### Crystals that contain zinc, transverse speed of sound and isotopically pure lattice thermal conductivity at 300 K

This entry collects 11 crystals that contain zinc. For each one I list the transverse speed of sound and isotopically pure lattice thermal conductivity at 300 K, calculated in VASP at the PBEsol level.

\begin{tabular}{lrrr}
\hline
crystal & structure & transverse speed of sound (km/s) & lattice thermal conductivity at 300 K, single isotopes (W/(m K)) \\
\hline
ZnGa2O4 & spinel & 3.6 & 23 \\
Zn2GaCuS4 & I-42m & 2.9 & 20 \\
ZnIn2O4 & spinel & 3.0 & 18 \\
LiZnN & half-Heusler & 4.3 & 18 \\
ZnGa2S4 & I-4 & 2.8 & 13 \\
Zn2TeS & R3m & 2.3 & 10 \\
Zn4Se3O & P-43m & 2.3 & 8 \\
ZnGeN2 & R-3m & 3.8 & 6 \\
ZnHgS2 & P-4m2 & 1.9 & 4 \\
NaZnAs & P4/nmm & 2.3 & 3 \\
CsZnSb & P-6m2 & 1.9 & 2 \\
\hline
\end{tabular}

Crystals with a higher transverse speed of sound mostly have a higher isotopically pure lattice thermal conductivity at 300 K as well, though not in every case. Compare ZnGeN2 and Zn2GaCuS4. The transverse speed of sound of ZnGeN2 is higher (3.8 km/s against 2.9 km/s), and still its isotopically pure lattice thermal conductivity at 300 K is lower (6 W/(m K) against 20 W/(m K)). Mean isotopically pure lattice thermal conductivity at 300 K: 19 W/(m K) over the 3 crystals that contain gallium, 9 W/(m K) over all others.